### Effective hole mass, electron affinity and ionisation energy of single layers that contain sulfur

We tabulate the effective hole mass, electron affinity and ionisation energy for 10 single layers that contain sulfur. Every entry was calculated. The method is r2SCAN, and the program is the unnamed code.

```
crystal       hole mass (mₑ)  electron affinity (eV)  ionisation energy (eV)
TiS3                    0.46                     5.0                     5.6
Zr3HfS8                 0.28                     5.2                     6.8
SnSeS                   0.40                     5.3                     6.5
Sc6Te4Se4S              0.32                     5.0                     5.8
ZrPtSn2Se4S4            0.46                     5.4                     6.3
Zr3SnS8                 0.29                     6.5                     6.9
Zr3TiS8                 0.25                     5.6                     6.7
HfS2                    0.27                     5.0                     6.7
PtSnSe2S2               0.39                     4.8                     5.8
SiSeS                   0.41                     3.1                     6.5
```

The effective hole mass mostly falls as the ionisation energy grows. A few crystals may break this pattern. SiSeS and Sc6Te4Se4S go against this tendency. SiSeS has the higher ionisation energy, 6.5 eV against 5.8 eV. Yet its effective hole mass is larger, 0.41 mₑ against 0.32 mₑ. Consider the 5 crystals that contain selenium. On average their effective hole mass is 0.40 mₑ. The other crystals average 0.31 mₑ.